This entry collects the lattice parameter a, longitudinal speed of sound, formation energy and Young's modulus of 6 crystals of space group Pc that contain nitrogen. All values come from PET-MAD-S 1.6 calculations run in UPET.

| crystal | a (Å) | longitudinal speed of sound (km/s) | formation energy (eV/atom) | Young's modulus (GPa) |
|---|---|---|---|---|
| AlGaAsN | 5.907 | 5.740 | −0.435 | 112.93 |
| Nb2AsN | 4.452 | 5.825 | −0.640 | 209.67 |
| Zn2GeSnN4 | 5.333 | 6.564 | −0.252 | 214.53 |
| TaNbN2 | 4.103 | 7.038 | −1.334 | 526.42 |
| AlGaPN | 5.832 | 7.198 | −0.563 | 162.19 |
| Mg2SiGeN4 | 5.091 | 8.899 | −1.079 | 252.32 |

No crystal here exceeds Zn2GeSnN4 in formation energy, and none falls below TaNbN2, whose value of −1.334 eV/atom compares with −0.252 eV/atom for Zn2GeSnN4. There is a broad tendency for the lattice parameter a to follow the formation energy, so that a higher formation energy mostly comes with a larger lattice parameter a. Among the crystals that break the pattern are Nb2AsN and Mg2SiGeN4, where a higher formation energy for Nb2AsN (−0.640 eV/atom against −1.079 eV/atom) goes with a smaller lattice parameter a (4.452 Å against 5.091 Å).